Calculated with r2SCAN in the unnamed code, the effective electron mass and band gap of 7 crystals of four elements are set out below. Before these calculations, the crystal structures were relaxed with PBEsol. The mean atomic mass is not a calculated result but follows from the formula.

| crystal | mean atomic mass (u) | electron mass (mₑ) | band gap (eV) |
|---|---|---|---|
| ScZnAlO4 (R3m) | 28.76 | 0.43 | 3.829 |
| SrSc2TiO6 (R32) | 32.14 | 1.21 | 2.609 |
| SrSc2ZrO6 (R32) | 36.48 | 0.76 | 3.718 |
| HfSi3Ge2N8 (Pm) | 37.15 | 0.41 | 3.150 |
| Sr2MnTeO6 (I4/m) | 45.38 | 0.55 | 0.320 |
| V2AlGaSe8 (C2) | 69.20 | 0.64 | 0.369 |
| Pb3TeSeS (P3m1) | 143.37 | 0.15 | 0.683 |

At 3.829 eV, the band gap of ScZnAlO4 is the largest in the table. The band gap of Sr2MnTeO6, at 0.320 eV, is the smallest. The mean atomic masses and band gaps broadly run in opposite directions: crystals with a higher mean atomic mass mostly show a smaller band gap. One departure from the tendency involves Pb3TeSeS and Sr2MnTeO6. Although Pb3TeSeS has the higher mean atomic mass of the two, at 143.37 u against 45.38 u, its band gap of 0.683 eV is larger than the 0.320 eV of Sr2MnTeO6. The mean band gap is 3.385 eV for the 3 crystals that contain scandium and 1.131 eV for the remainder.